Calculated elastic constant C11, elastic constant C13 and shear modulus of crystals that contain magnesium

Here we have calculated the elastic constant C11, elastic constant C13 and shear modulus for 8 crystals that contain magnesium, using MACE-MPA-0 as the method and MACE as the program, and collected the results in a table. The values of mean atomic mass are not outcomes of the calculations but follow from the formula of each crystal.

| crystal | structure | C11 (GPa) | C13 (GPa) | mean atomic mass (u) | shear modulus (GPa) |
|---|---|---|---|---|---|
| BaMgGa | P4/nmm | 44 | 18 | 77.1 | 14 |
| MgCd4S5 | R3m | 73 | 35 | 63.4 | 15 |
| Mg4Te2SeS | R3m | 70 | 30 | 57.9 | 16 |
| MgZn5Se6 | R3 | 88 | 32 | 68.8 | 23 |
| MgGeS3 | R-3 | 120 | 38 | 38.6 | 24 |
| MgTiZnSnO6 | R3 | 246 | 52 | 35.2 | 54 |
| Mg2HfTiO6 | P4/mmm | 275 | 101 | 37.1 | 72 |
| MgSnO3 | R-3 | 279 | 83 | 38.2 | 75 |

Reading down the column, we find that the shear modulus is highest for MgSnO3, at 75 GPa, and lowest for BaMgGa, at 14 GPa. There is a clear trend between the shear modulus and the elastic constant C11. On the whole, the crystals with a higher shear modulus also show a higher elastic constant C11. We should not expect the rule to hold for every pair. For Mg4Te2SeS and MgCd4S5, the shear modulus values are 16 GPa and 15 GPa, so Mg4Te2SeS has the higher one, but the elastic constant C11 values are 70 GPa and 73 GPa, and the elastic constant C11 of Mg4Te2SeS is lower. If we separate the crystals that contain oxygen from the others, we find a mean shear modulus of 67 GPa for these 3 and 18 GPa for the remaining ones.